# Calculated bulk modulus, density, volume per atom and formation energy of crystals that contain silicon

So far I have finished 9 crystals that contain silicon. The table shows their bulk modulus, density, volume per atom and formation energy, all calculated with PBEsol in the unnamed code.

| crystal | structure | bulk modulus (GPa) | density (g/cm³) | volume per atom (Å³) | formation energy (eV/atom) |
|---|---|---|---|---|---|
| Si8Sn3C | Cm | 84.4 | 3.9 | 21.013 | 0.16 |
| MgZn7Si4 | P-43m | 78.0 | 4.9 | 16.910 | 0.09 |
| Zn2Si | antifluorite | 83.0 | 5.4 | 16.389 | 0.11 |
| Nb5WSi4 | P4/mmm | 193.9 | 8.1 | 15.538 | −0.30 |
| TiPtRuSi2 | I-4m2 | 200.2 | 8.9 | 14.925 | −0.67 |
| Ti2TaWSi4 | Pmm2 | 176.9 | 8.0 | 14.830 | −0.40 |
| PdPtSi2 | P2_1/m | 182.9 | 10.1 | 14.719 | −0.69 |
| Co3Ir2Si10 | R-3m | 190.2 | 6.9 | 13.552 | −0.56 |
| NbSiC | P4/nmm | 201.9 | 6.3 | 11.732 | −0.16 |

The bulk modulus ranges from 78.0 GPa for MgZn7Si4 to 201.9 GPa for NbSiC. As far as I can see, the volume per atom tends to run against the bulk modulus: where the bulk modulus is higher, the volume per atom is usually smaller. The trend does not hold for Nb5WSi4 and Ti2TaWSi4. Although the bulk modulus of Nb5WSi4 is higher (193.9 GPa compared with 176.9 GPa), its volume per atom of 15.538 Å³ is larger than the 14.830 Å³ of Ti2TaWSi4. Although Si8Sn3C (84.4 GPa) and Zn2Si (83.0 GPa) are nearly equal in bulk modulus, they differ clearly in volume per atom, with 21.013 Å³ and 16.389 Å³ respectively.